Here you will find 9 crystals of space group R3m together with their density and band gap. Every value comes from an r2SCAN calculation run in the unnamed code. The calculations do not tell us which of these crystals can be made, and a few of them have only been studied on paper.

```
crystal      density (g/cm³)  band gap (eV)
NbVSiC                 5.938          0.000
Zn2Pb2As3P             6.423          0.000
CdPb3Te2Se2            7.855          0.853
ZrTiSn2O6              5.771          2.336
KBrO3                  3.279          4.200
CsClO3                 3.661          5.786
Y2Al2InN5              5.918          1.063
Ti3AlRu8               9.015          0.000
Ti7C3N4                5.192          0.000
```

If you split the table, the 3 crystals that contain oxygen come to a mean band gap of 4.107 eV, compared with 0.319 eV for the rest. On the whole, band gap and density move in opposite directions here: a larger band gap usually comes with a lower density. An example that goes the other way: the band gap of CdPb3Te2Se2 (0.853 eV) is larger than that of Ti7C3N4 (0.000 eV), and still CdPb3Te2Se2 has a higher density, 7.855 g/cm³ compared with 5.192 g/cm³.